## Calculated net spin moment per atom, Fermi velocity, degree of spin polarisation near the Fermi level and density of states near the Fermi level for crystals that contain silicon

The table below lists the net spin moment per atom, Fermi velocity, degree of spin polarisation near the Fermi level and density of states near the Fermi level of 8 crystals that contain silicon, calculated with LDA in SIESTA. All structures were first relaxed with PBEsol, and the properties were then calculated on those geometries.

```
crystal      structure  net moment per atom (μB)  mean Fermi velocity (×10⁵ m/s)  degree of spin polarisation (%)  DOS within 0.2 eV of the Fermi level (states/eV per atom)
MnFe2Si        Heusler                      0.75                           1.326                               95                                                        1.0
HfCoSi    half-Heusler                      0.17                           1.633                               12                                                        1.7
VPtSi     half-Heusler                      0.32                           1.715                               91                                                        0.8
Fe3Si            Fm-3m                      1.20                           2.238                                2                                                        0.9
V2MnSi         Heusler                      0.06                           2.340                               34                                                        1.4
NbFeCoSi         F-43m                      0.49                           2.407                               64                                                        0.4
Fe2Si           I4/mmm                      0.74                           2.821                               31                                                        0.8
MnNi2Si        Heusler                      0.90                           3.744                               30                                                        0.7
```

- As a rule, though with exceptions, a crystal whose Fermi velocity is higher has a lower density of states near the Fermi level.
- Compare V2MnSi with VPtSi. The former has the higher Fermi velocity, 2.340 ×10⁵ m/s against 1.715 ×10⁵ m/s, but its density of states near the Fermi level is higher, 1.4 states/eV per atom against 0.8 states/eV per atom.
- Of the crystals in the table, MnNi2Si has the highest Fermi velocity, at 3.744 ×10⁵ m/s, and MnFe2Si has the lowest, at 1.326 ×10⁵ m/s.